Computed substitution energy, change in volume per atom and maximum gap near the Fermi level for a set of point defects in crystals that contain germanium

The following table gives the substitution energy, change in volume per atom and maximum gap near the Fermi level of 10 point defects in crystals that contain germanium, as calculated in VASP 6.6.1 with PBE.

| crystal | crystal structure | defect | substitution energy (eV) | change in volume (%) | max. gap near the Fermi level (eV) |
|---|---|---|---|---|---|
| Si3Ge3N8 | R-3m | S-doped, cell of 28 atoms | 3.7 | 5.101 | 1.03 |
| Zn2GeSnO6 | R3 | Si-doped, cell of 40 atoms | -2.5 | -1.442 | 1.26 |
| ZnGeO3 | R-3 | B-doped, cell of 40 atoms | 0.5 | 1.714 | 1.91 |
| Si9Ge | I-4 | As-doped, cell of 40 atoms | 0.4 | -0.299 | 0.59 |
| GeSnO4 | Cmmm | In-doped, cell of 24 atoms | 1.8 | 4.886 | 0.76 |
| BaHgGeSe4 | Ama2 | Si-doped, cell of 28 atoms | -0.6 | -0.581 | 1.38 |
| In2Ge2O7 | Fd-3m | Pb-doped, cell of 44 atoms | 2.0 | 1.456 | 0.63 |
| Si2GeSn3N8 | Pm | Nb-doped, cell of 28 atoms | -1.9 | 0.326 | 1.40 |
| GeSn3O8 | Immm | N-doped, cell of 24 atoms | 4.3 | 0.813 | 0.72 |
| Si3Ge | P3m1 | P-doped, cell of 36 atoms | 0.5 | -0.415 | 0.39 |

The largest change in volume per atom in the table belongs to S-doped Si3Ge3N8 (5.101 %), and the smallest belongs to Si-doped Zn2GeSnO6 (-1.442 %). The change in volume per atom and the substitution energy mostly move in the same direction. A crystal with a larger change in volume per atom usually also has a higher substitution energy. One exception: In-doped GeSnO4 has a larger change in volume per atom than N-doped GeSn3O8 (4.886 % against 0.813 %), while the substitution energy of In-doped GeSnO4 is lower (1.8 eV against 4.3 eV). Defect energies are for neutral defects, with atoms exchanged with the pure elements.